# Results for crystals that contain oxygen: band gap on the k-point mesh and maximum atomic spin moment

For 12 crystals that contain oxygen, the band gap on the k-point mesh and maximum atomic spin moment come from calculations with PBE+U in VASP. The table collects them. A gap below 0.1 eV counts as zero. The mean atomic mass column is not computed. It is fixed by the chemical formula.

| crystal | structure | gap on the k-point mesh (eV) | max. spin moment of an atom (μB) | mean atomic mass (u) |
|---|---|---|---|---|
| Ba3SrV2O9 | P6_3/mmc | 2.1 | 0.0 | 49.70 |
| V2TlAgO6 | C2/c | 2.1 | 0.0 | 51.01 |
| KV2BiO6 | P4mm | 2.0 | 1.0 | 44.60 |
| VRh2O6 | P4_2/mnm | 0.0 | 1.1 | 39.20 |
| Cs4NiGe2O7 | P-1 | 2.5 | 1.8 | 60.54 |
| Li2V3SnO8 | Cc | 1.3 | 1.9 | 29.53 |
| V3MnHgO10 | C2/m | 0.4 | 3.0 | 37.89 |
| ScMn3In2O9 | P-3c1 | 1.2 | 3.8 | 38.89 |
| Cs2Li3FeO4 | Ibam | 2.7 | 4.1 | 40.65 |
| Mn6GaO8 | R-3m | 0.0 | 4.5 | 35.16 |
| Mn2Tc2O7 | I4_1/amd | 0.0 | 4.6 | 37.81 |
| RbGdW2O8 | C2/c | 3.3 | 6.8 | 61.53 |

Of the crystals in the table, 4 contain manganese. They average 0.4 eV in band gap on the k-point mesh. The remaining crystals average 2.0 eV. In general, a higher mean atomic mass goes with a larger band gap on the k-point mesh. VRh2O6 and Li2V3SnO8 go against this. VRh2O6 has a higher mean atomic mass (39.20 u against 29.53 u), yet its band gap on the k-point mesh is smaller (0.0 eV against 1.3 eV). V2TlAgO6 and Cs2Li3FeO4 form one more exception. The mean atomic mass is higher for V2TlAgO6 (51.01 u) than for Cs2Li3FeO4 (40.65 u). The band gap on the k-point mesh, however, is smaller for V2TlAgO6. It is 2.1 eV, compared with 2.7 eV for Cs2Li3FeO4.